**Table of density of states near the Fermi level and Fermi velocity for crystals of space group P-6m2 that contain selenium**

For 11 crystals of space group P-6m2 that contain selenium, we calculated the density of states near the Fermi level and Fermi velocity with PBEsol, using Quantum ESPRESSO. The results are collected in the table below. We include the mean atomic mass for reference. It is obtained from the formula, not computed.

```
crystal,DOS within 0.2 eV of the Fermi level (states/eV per atom),mean Fermi velocity (×10⁵ m/s),mean atomic mass (u)
V2PSe,0.65,3.0,53
V2SeS,0.85,3.1,53
Fe2SeS,1.02,2.5,56
NbCrSe2,0.40,3.4,76
V2TeSe,0.73,1.8,77
Fe2TeSe,1.02,2.6,80
Ni2TeSe,0.62,4.4,81
SrTaSe2,0.55,3.5,107
Cd2TeSe,0.17,4.1,108
TaInSe2,0.38,4.5,113
TaPbSe2,0.42,5.0,137
```

The Fermi velocity is highest for TaPbSe2 (5.0 ×10⁵ m/s) and lowest for V2TeSe (1.8 ×10⁵ m/s). Crystals with a higher density of states near the Fermi level mostly show a lower Fermi velocity, although not every pair need follow this. One exception is given by Ni2TeSe and NbCrSe2: the density of states near the Fermi level is higher for Ni2TeSe (0.62 states/eV per atom) than for NbCrSe2 (0.40 states/eV per atom), while the Fermi velocity is higher for Ni2TeSe (4.4 ×10⁵ m/s) than for NbCrSe2 (3.4 ×10⁵ m/s). Of the crystals listed, 3 contain tantalum. Their Fermi velocity averages 4.3 ×10⁵ m/s, against 3.1 ×10⁵ m/s for the remaining ones.